The following table holds 13 films that contain oxygen together with their band gap and mean nearest-neighbour distance, all calculated by me with r2SCAN in the unnamed plane-wave code.

| crystal | crystal structure | film | band gap (eV) | mean nearest-neighbour distance (Å) |
|---|---|---|---|---|
| MgO(110) | – | 10 Å, Mg at the surface | 2.7 | 2.0456 |
| TiNbO4(010) | Cmmm | 13.4 Å | 0.0 | 1.9441 |
| GaCuO2(10-10) | R-3m | 6.9 Å | 0.0 | 1.8422 |
| MgNiO3(0001) | R-3 | 4.5 Å | 1.8 | 1.8632 |
| Cu2O(111) | Pn-3m | 9.8 Å | 0.7 | 1.8323 |
| PbO2(010) | Pbcn | 8.9 Å | 0.6 | 2.1120 |
| SrW2O6(010) | C2/m | 17.6 Å | 1.7 | 1.9410 |
| Li2O(311) | antifluorite | 9.7 Å | 3.0 | 1.8531 |
| ZnO(110) | P4_2/mnm | 9.8 Å | 1.5 | 1.8979 |
| YNbO4(010) | C2/c | 5.5 Å | 4.6 | 1.9083 |
| HfO2(101) | P4_2/nmc | 11.7 Å | 4.8 | 2.0587 |
| TiO2(001) | P4_2/mnm | 8.8 Å | 2.9 | 1.8000 |
| Y2BiO2(100) | I4/mmm | 3.9 Å | 0.0 | 2.3598 |

I find the largest mean nearest-neighbour distance for Y2BiO2(100) (2.3598 Å) and the smallest for TiO2(001) (1.8000 Å). No clear tendency links the mean nearest-neighbour distance to the band gap among these crystals.